Calculated elastic constant C33, Poisson's ratio, elastic constant C44 and formation energy of crystals that contain scandium

For 12 crystals that contain scandium, the elastic constant C33, Poisson's ratio, elastic constant C44 and formation energy listed here come from calculations with PBE, carried out in VASP 6.6.1.

| crystal | C33 (GPa) | Poisson's ratio | C44 (GPa) | formation energy (eV/atom) |
|---|---|---|---|---|
| Sc3AlN4 (R-3m) | 451 | 0.2177 | 135.8 | −1.69 |
| Y2Sc2InN5 (I4/mmm) | 302 | 0.2127 | 121.6 | −1.33 |
| ScAl5N6 (R3) | 252 | 0.2711 | 104.3 | −1.41 |
| ScInN2 (P-3m1) | 357 | 0.2372 | 98.1 | −0.79 |
| ScAl2BiO6 (R3) | 228 | 0.2579 | 80.3 | −2.62 |
| LaSc3O6 (R3) | 194 | 0.3008 | 64.3 | −3.49 |
| ScHfRu2 (P4/mmm) | 310 | 0.2930 | 64.1 | −0.70 |
| ScTaO4 (I-4m2) | 183 | 0.3508 | 35.6 | −3.20 |
| ScInSe3 (P6_3/mmc) | 106 | 0.3865 | 20.9 | −0.96 |
| Sc2PBr3 (P4/mmm) | 157 | 0.2547 | 17.2 | −1.33 |
| ScH2Cl (P6/mmm) | 258 | 0.2824 | 11.3 | −0.96 |
| Sc2SeO2 (I4/mmm) | 171 | 0.3707 | 2.6 | −2.87 |

In most cases, the crystals with the higher elastic constant C44 turn out to be the ones with the lower Poisson's ratio. The trend does not always hold. LaSc3O6 has a higher elastic constant C44 than Sc2PBr3 (64.3 GPa against 17.2 GPa), yet its Poisson's ratio is higher: 0.3008 compared with 0.2547. Sc2SeO2 has the lowest elastic constant C44 in the table (2.6 GPa), and Sc3AlN4 the highest (135.8 GPa).